Overview of outward shift of the neighbours and maximum shift of a host atom for gallium vacancies

I've put the outward shift of the neighbours and maximum shift of a host atom of 16 gallium vacancies into the table below. The figures come from GFN1-xTB calculations run in tblite.

| crystal | crystal structure | defect | mean outward shift of neighbours (Å) | max. shift of a host atom (Å) |
|---|---|---|---|---|
| GaInP2 | R3m | Ga vacancy, cell of 27 atoms | −0.734 | 2.29 |
| GaAlAs2 | R3m | Ga vacancy, cell of 27 atoms | −0.200 | 0.21 |
| AlGa2As3 | Imm2 | Ga vacancy, cell of 29 atoms | −0.181 | 0.20 |
| Al2Ga3As5 | R3m | Ga vacancy (site 2 of 3), cell of 39 atoms | −0.169 | 0.19 |
| Al2Ga2SbAs3 | R3m | Ga vacancy (next to 4 As), cell of 31 atoms | −0.161 | 0.18 |
| Al3Ga3SbAs5 | P3m1 | Ga vacancy (site 3 of 3), cell of 35 atoms | −0.155 | 0.16 |
| AlGa4As5 | R3m | Ga vacancy (site 1 of 4), cell of 39 atoms | −0.152 | 0.19 |
| Ga4As3P | R3m | Ga vacancy (site 2 of 4), −0.5% biaxial strain in the (0001) plane, cell of 31 atoms | −0.148 | 0.15 |
| Ga7InAs8 | Cm | Ga vacancy (site 6 of 7), cell of 31 atoms | −0.144 | 0.19 |
| AlGa6SbAs6 | Cm | Ga vacancy (site 2 of 6), cell of 27 atoms | −0.140 | 0.29 |
| Ga2InAsP2 | Imm2 | Ga vacancy, cell of 29 atoms | −0.124 | 0.32 |
| Ga5InAs4P2 | Pm | Ga vacancy (site 3 of 5), cell of 23 atoms | −0.109 | 0.18 |
| Ga4SbAs3 | R3m | Ga vacancy (site 3 of 4), cell of 31 atoms | −0.108 | 0.13 |
| GaAs | wurtzite | Ga vacancy, cell of 35 atoms | −0.095 | 0.11 |
| AlGa2As2P | Pm | Ga vacancy (site 2 of 4), cell of 23 atoms | −0.087 | 0.12 |
| Ga2AsP | C2 | Ga vacancy (next to 2 As and 2 P), cell of 35 atoms | −0.080 | 0.14 |

Of all the crystals here, the Ga vacancy in Ga2AsP has the largest outward shift of the neighbours (−0.080 Å) and the Ga vacancy in GaInP2 the smallest (−0.734 Å). Broadly, the larger the outward shift of the neighbours, the smaller the maximum shift of a host atom, though the rule is not strict. The Ga vacancy in Ga2InAsP2 goes against this: its outward shift of the neighbours is larger than that of the Ga vacancy in Al2Ga2SbAs3 (−0.124 Å against −0.161 Å), yet its maximum shift of a host atom is larger (0.32 Å against 0.18 Å). There's a further case with the Ga vacancy in AlGa6SbAs6 and the Ga vacancy in Al2Ga3As5. Of the two, the Ga vacancy in AlGa6SbAs6 has the larger outward shift of the neighbours, −0.140 Å compared with −0.169 Å, but its maximum shift of a host atom of 0.29 Å is larger than the 0.19 Å of the Ga vacancy in Al2Ga3As5. Split the table into the 4 crystals that contain indium and the rest, and the mean outward shift of the neighbours is −0.278 Å in the first group and −0.140 Å in the second.